Density and volume per atom calculated for crystals that contain cobalt

Listed here are 11 crystals that contain cobalt together with their density and volume per atom, which were obtained from EAM calculations in LAMMPS 22 Jul 2025. As for the mean atomic mass, it is fixed by the formula and does not depend on the calculations.

```
crystal,density (g/cm³),volume per atom (Å³),mean atomic mass (u)
CoMo3 (R-3m),9.67,14.9,87
AlCoPt2 (R3m),13.87,14.3,119
FeCoAuPd (Pmmm),12.71,13.7,105
Fe2Co3Au3 (P-4m2),13.63,13.4,110
Co3PdPt2 (P3m1),14.14,13.2,112
Co2Ni2PdPt (P3m1),12.00,12.4,89
Co3Pt (Cu3Au type),13.02,11.9,93
Co3Ni3PtW (P-4m2),12.86,11.8,91
Fe4Co5Pt (Cmmm),10.25,11.6,71
Fe7Co5NiPt (Amm2),9.74,11.4,67
FeCoNi (Pmc2_1),8.58,11.2,58
```

Across the table, the volume per atom ranges from 11.2 Å³ for FeCoNi to 14.9 Å³ for CoMo3. There is a general tendency for the mean atomic mass to be higher where the volume per atom is larger.

One deviation concerns CoMo3 and Co3PdPt2, where the volume per atom is larger for CoMo3 (14.9 Å³, compared with 13.2 Å³ for Co3PdPt2) but the mean atomic mass of CoMo3 (87 u) is lower than that of Co3PdPt2 (112 u). Averaged over the 4 entries that contain nickel, the volume per atom is 11.7 Å³, whereas the remaining crystals average 13.3 Å³. From calculations of this kind alone, it is not clear that all of these crystals can be made, and some exist only on paper.